## A table of net spin moment per atom, volume per atom and formation energy for crystals of three elements

We calculated the net spin moment per atom, volume per atom and formation energy of 6 crystals of three elements with PBEsol in VASP 6.6.1, and the results are listed below. The mean atomic mass is fixed by the formula, so it is not a calculated result like the rest.

| crystal | structure | net moment per atom (μB) | volume per atom (Å³) | formation energy (eV/atom) | mean atomic mass (u) |
|---|---|---|---|---|---|
| TaAlCo6 | P-6m2 | 0.66 | 11.3 | -0.18 | 70 |
| FeSbO3 | P4mm | 1.00 | 12.8 | -1.20 | 45 |
| Mn12AlGa3 | Im-3m | 1.09 | 11.5 | 0.01 | 56 |
| GdYP2 | R-3m | 1.74 | 22.3 | -1.66 | 77 |
| Mn2Fe5Co | C2/m | 1.84 | 10.8 | 0.06 | 56 |
| Fe7Co5Ni2 | P2/m | 2.05 | 11.0 | 0.01 | 57 |

The volume per atom and the formation energy mostly pull in opposite directions here: a larger volume per atom usually comes with a lower formation energy. Mn12AlGa3 goes against this: its volume per atom is larger than that of TaAlCo6 (11.5 Å³ against 11.3 Å³), yet its formation energy is higher (0.01 eV/atom against -0.18 eV/atom). The mean volume per atom is 11.0 Å³ among the 3 crystals that contain cobalt, compared with 15.5 Å³ among the rest. No crystal here goes above the volume per atom of GdYP2, which is 22.3 Å³, or below that of Mn2Fe5Co, which is 10.8 Å³.